# Crystals that contain tungsten: volume per atom, density and formation energy

The table below gives the calculated volume per atom, density and formation energy of 15 crystals that contain tungsten, obtained with MACE-MPA-0 in MACE 0.3.16.

```
crystal,structure,volume per atom (Å³),density (g/cm³),formation energy (eV/atom)
VCr2WN4,P3m1,8.94,9.165,-0.5618
CrW3MoN5,P3m1,9.66,13.227,-0.3236
Hf2Ta3WC6,Cm,11.44,13.975,-0.6784
Co2CuW,P3m1,12.70,11.939,0.2557
TaWC,C2/m,13.13,15.885,-0.3517
CoW4P,P4/mcc,13.72,16.644,-0.0834
Re7W3,P3m1,15.47,19.905,0.1503
TiAlW2,Heusler,15.57,11.798,0.1641
TaW2Mo2,I4/mmm,16.30,15.090,-0.0819
AgW3,Cmmm,16.32,16.777,0.3256
TaWMo,P3m1,16.57,15.394,-0.1016
Au6Pt6W3Mo,I4mm,16.73,18.607,0.2895
Au6Pt6WMo3,I4mm,16.74,17.508,0.2221
TaW,C2/m,17.07,17.740,-0.0721
NbW,R-3m,17.63,13.030,0.3495
```

Of these crystals, NbW has the largest volume per atom, at 17.63 Å³, whilst VCr2WN4 has the smallest volume per atom, at 8.94 Å³. On the whole, the formation energy is higher where the volume per atom is larger.

Not every pair fits. TaWMo has a volume per atom of 16.57 Å³ and Co2CuW one of 12.70 Å³, yet the formation energy of TaWMo (-0.1016 eV/atom) is lower than that of Co2CuW (0.2557 eV/atom). AgW3 and TaWMo have nearly the same volume per atom (16.32 Å³ and 16.57 Å³) but clearly different formation energies (0.3256 eV/atom and -0.1016 eV/atom).